We calculated the minimum direct gaps of 16 crystals of space group R-3m with r2SCAN, using VASP. The results are collected in the table. The crystal structures had been relaxed with PBEsol before these calculations. The column for mean atomic mass came from the formula alone, not from the calculations.

```
crystal	minimum direct gap (eV)	mean atomic mass (u)
LaAlH6	3.54	21.49
Sc6AlN7	1.49	28.20
Y2Al5N7	1.89	29.34
Sc6GaN7	1.51	31.25
YSc4N5	1.12	33.88
Sc2InBN4	2.39	33.95
Sc6InN7	1.54	34.47
SrCa4S5	3.48	40.82
YScGa2N4	1.51	41.17
ZnGeN2	1.53	41.51
K3Cu3P2	1.49	46.23
K4TaInCl12	2.01	48.75
Ca2IN	2.78	55.27
Cs4MgAs2Cl12	3.50	59.54
NaInSe2	1.78	73.94
Pb5Se2S3	0.54	129.01
```

The largest minimum direct gap in the table was found for LaAlH6, at 3.54 eV. The smallest minimum direct gap was that of Pb5Se2S3, at 0.54 eV. Across the table, the minimum direct gap gave no clear indication of the mean atomic mass. Replacing one element by heavier members of its group gave the series Sc6AlN7 1.49 eV, Sc6GaN7 1.51 eV, Sc6InN7 1.54 eV. The minimum direct gap increased at each step.